Properties of crystals that contain germanium: formation energy and shear modulus

Listed here are 8 crystals that contain germanium with their formation energy and shear modulus. The values were calculated with HSE06, using the unnamed plane-wave code.

```
crystal      structure  formation energy (eV/atom)  shear modulus (GPa)
MnCd2Re5Ge4       Cmmm                       0.323                84.75
VMoGe4            Cmme                      −0.155               133.45
GaNi4Ge3         Im-3m                      −0.178                19.76
IrGe              Pnma                      −0.449                59.50
SrPdGe3           I4mm                      −0.586                27.67
ZrTi3Ni4Ge4      P-43m                      −0.786                93.07
Zr3TiNi4Ge4      P-43m                      −0.855                91.08
Ba6SiGeO2       P4/mmm                      −1.296                28.52
```

The shear modulus is highest for VMoGe4 and lowest for GaNi4Ge3, the two values being 133.45 GPa and 19.76 GPa. The shear modulus and the formation energy show no clear relation in this table.